The table below lists the change in volume per atom and distance to the site's neighbours of 14 point defects in crystals that contain silicon, all calculated with PBEsol in GPAW.

```
crystal,crystal structure,defect,change in volume (%),mean distance to neighbours (Å)
CoSi,P2_13,12.5% Al,1.311,2.55
SrSi2,P4_332,"Ge-doped, cell of 24 atoms",0.627,2.45
SiC2,P3m1,25% Ga,21.858,2.14
Si4Ge3C,R3m,"Ga-doped, +3% biaxial strain in the (111) plane, cell of 32 atoms",0.506,2.15
Si9Sn,I-4m2,"Ga-doped, cell of 50 atoms",-0.832,2.41
Si2Ge5C,P3m1,5% In,1.184,2.16
Si3Ge2Sn,P3m1,"In-doped, cell of 24 atoms",1.974,2.56
CaIn2Si2,P4mm,8.33% Mg,-0.724,3.00
Si7Ge,Cm,7.14% Al,1.532,2.43
Si5Ge3,P-43m,20% Sb,7.740,2.63
SiC,P6_3mc,2.78% Ag,1.046,2.13
Si10GeSn5,P2,"Ga-doped, cell of 32 atoms",-1.198,2.44
Si5C3,P-43m,"Mn-doped, cell of 32 atoms",-0.725,2.21
NbSi2C3,P3m1,25% Y,2.776,2.25
```

At the top end for change in volume per atom is SiC2 with 25% Ga with 21.858 %. At the bottom is Ga-doped Si10GeSn5 with -1.198 %. There's no clear trend linking the change in volume per atom to the distance to the site's neighbours among these crystals. With 2.14 Å and 2.16 Å, SiC2 with 25% Ga and Si2Ge5C with 5% In are almost level in distance to the site's neighbours. Their change in volume per atom is another matter: 21.858 % against 1.184 %.